## Point defects in crystals that contain aluminium: calculated maximum gap near the Fermi level and defect formation energy

For 7 point defects in crystals that contain aluminium, the maximum gap near the Fermi level and defect formation energy given below were obtained from r2SCAN+D3(BJ) calculations performed in the unnamed code.

```
crystal,crystal structure,defect,max. gap near the Fermi level (eV),defect formation energy (eV)
Al2GaN3,Cmc2_1,"Ga-on-Al antisite (site 2 of 2), cell of 48 atoms",3.92,1.970
Y3Sc2Al3O12,Ia-3d,"Sc-on-Y antisite, cell of 80 atoms",4.65,1.054
AlIn2Cu3O6,C2/m,"O vacancy (next to 1 Al and 1 Cu), cell of 35 atoms",1.66,4.418
Mg2Al3GaO8,R-3m,"O vacancy (next to 3 Al and 1 Mg), cell of 27 atoms",2.77,7.364
AlIn5N6,P3m1,"Al interstitial, cell of 37 atoms",0.59,2.669
Al3B2AsP4,R3m,"B-on-Al antisite (site 3 of 3), cell of 40 atoms",0.48,0.804
Al4SnO8,C2/m,"O vacancy (next to 4 Al), cell of 38 atoms",2.65,7.285
```

The O vacancy in Mg2Al3GaO8 has the highest defect formation energy in the table (7.364 eV), and the B-on-Al antisite in Al3B2AsP4 the lowest defect formation energy (0.804 eV). Within the present data, the defect formation energy gives no clear indication of the maximum gap near the Fermi level. Separating the 4 crystals that contain oxygen from the others gives mean defect formation energy values of 5.030 eV and 1.814 eV, respectively. The energies given are for neutral defects, where atoms are exchanged with the pure elements.